### Calculated densities of states near the Fermi level of crystals that contain tin

Below are the densities of states near the Fermi level of 8 crystals that contain tin, obtained from LDA calculations in GPAW. Before these calculations, the geometries were relaxed with rev-vdW-DF2. The mean atomic mass is not a calculated result but follows directly from the chemical formula.

| crystal | structure | mean atomic mass (u) | DOS within 0.2 eV of the Fermi level (states/eV per atom) |
|---|---|---|---|
| MoSnTe4 | P-6m2 | 120.84 | 0.380 |
| Hg3SnS4 | P4/mmm | 106.09 | 0.263 |
| CdSnSe2 | P4mm | 97.27 | 0.228 |
| HfGeSnC | P3m1 | 95.46 | 0.568 |
| MoSn2Se6 | R-3 | 89.69 | 0.456 |
| WSnS4 | P3m1 | 71.80 | 0.231 |
| GeSn5C4 | P3m1 | 71.42 | 0.227 |
| CuGeSn2O4 | Cm | 54.70 | 0.490 |

The mean atomic mass and the density of states near the Fermi level show no clear relation in this table. Averaged over the 3 crystals that contain germanium, the density of states near the Fermi level is 0.428 states/eV per atom, against 0.312 states/eV per atom for the rest. The lowest density of states near the Fermi level, 0.227 states/eV per atom, belongs to GeSn5C4, and the highest, 0.568 states/eV per atom, to HfGeSnC.